The table below lists the density of states near the Fermi level and maximum atomic spin moment of 6 point defects in crystals that contain aluminium, all calculated with r2SCAN in the unnamed plane-wave code.

```
crystal    crystal structure                                      defect  DOS within 0.4 eV of the Fermi level (states/eV per atom)  max. spin moment of an atom (μB)
TaAlCo2              Heusler  close pair of Ir dopants, cell of 32 atoms                                                      0.202                               1.3
Al2CoAg               P4/mmm                  Zn-doped, cell of 32 atoms                                                      0.277                               0.8
Nb4Al3                P6/mmm                  Cr-doped, cell of 28 atoms                                                      0.685                               3.6
AlFeCo2              Heusler                  Zn-doped, cell of 32 atoms                                                      0.466                               2.9
Sr2AlMoO6              Fm-3m                  Ta-doped, cell of 40 atoms                                                      0.201                               0.6
MnAlGe                P4/nmm                  Sb-doped, cell of 24 atoms                                                      0.353                               3.0
```

Of the crystals listed, Cr-doped Nb4Al3 has the highest density of states near the Fermi level (0.685 states/eV per atom) and Ta-doped Sr2AlMoO6 the lowest (0.201 states/eV per atom). As a general trend, a crystal with a larger maximum atomic spin moment tends to have a higher density of states near the Fermi level too. The trend does not hold for TaAlCo2 (close pair of Ir dopants) and Zn-doped Al2CoAg. Although the maximum atomic spin moment of TaAlCo2 (close pair of Ir dopants) is larger (1.3 μB against 0.8 μB), its density of states near the Fermi level of 0.202 states/eV per atom is lower than the 0.277 states/eV per atom of Zn-doped Al2CoAg.